### Band gaps of crystals that contain rubidium

We ran PBEsol calculations in CP2K for 7 crystals that contain rubidium. The table shows the resulting band gaps. Structure relaxation was done separately, with r2SCAN. Note on the mass column: these values come from the formulas, not from the calculations.

| crystal | structure | mean atomic mass (u) | band gap (eV) |
|---|---|---|---|
| Rb3K3Bi2 | P-6m2 | 99 | 0.000 |
| Rb2AgBiBr6 | Fm-3m | 97 | 1.123 |
| Rb2Pd3Se4 | Fddd | 90 | 0.817 |
| Rb2PdBr6 | Fm-3m | 84 | 0.389 |
| Rb2PdCl6 | Fm-3m | 54 | 1.094 |
| Rb2PdF6 | Fm-3m | 43 | 2.243 |
| RbSrCO3F | P-6m2 | 36 | 4.133 |

- On the whole, the mean atomic mass is lower in crystals whose band gap is larger.
- The tendency does not hold for Rb2AgBiBr6 compared with Rb2PdBr6. Rb2AgBiBr6 has the larger band gap, 1.123 eV against 0.389 eV. Its mean atomic mass of 97 u is still higher than the 84 u of Rb2PdBr6.
- Of all entries, RbSrCO3F has the largest band gap, 4.133 eV. Rb3K3Bi2 has the smallest one, 0.000 eV.
- In the series Rb2PdF6 2.243 eV, Rb2PdCl6 1.094 eV, Rb2PdBr6 0.389 eV, each heavier element gives a smaller value of band gap.